For 12 crystals of three elements the table gives volume per atom and formation energy. The numbers were calculated with PET-OMAD-S, run in UPET 0.3.1. No calculation is needed for the mean atomic mass, since the formula fixes it.

| crystal | volume per atom (Å³) | formation energy (eV/atom) | mean atomic mass (u) |
|---|---|---|---|
| HfInC2 (P2/m) | 12.93 | 0.36 | 79.3 |
| Ta2HgMo (Heusler) | 17.39 | 0.26 | 164.6 |
| ZrVW (Imma) | 17.04 | −0.08 | 108.7 |
| AlGa4Sb5 (R3m) | 28.64 | −0.12 | 91.5 |
| ZnHgPd6 (P-6m2) | 15.00 | −0.22 | 113.1 |
| Li2AgBi (F-43m) | 18.98 | −0.38 | 82.7 |
| GaAl3As4 (Cm) | 22.87 | −0.40 | 56.3 |
| Ca3Cd2Hg (P-3m1) | 26.35 | −0.46 | 90.9 |
| MgCd2S3 (Pmn2_1) | 23.97 | −0.89 | 57.6 |
| Si5GeN8 (F-43m) | 8.53 | −1.03 | 23.2 |
| Ta2Nb3N5 (Amm2) | 10.66 | −1.36 | 71.1 |
| Sr5Br8Cl2 (P4/n) | 29.79 | −2.34 | 76.5 |

The highest formation energy belongs to HfInC2, at 0.36 eV/atom, and the lowest formation energy to Sr5Br8Cl2, at −2.34 eV/atom. Crystals with a higher formation energy tend to have a higher mean atomic mass as well, though not in every case. The trend fails for HfInC2 and ZnHgPd6. HfInC2 leads in formation energy, 0.36 eV/atom to −0.22 eV/atom, and yet its mean atomic mass of 79.3 u is lower than the 113.1 u of ZnHgPd6.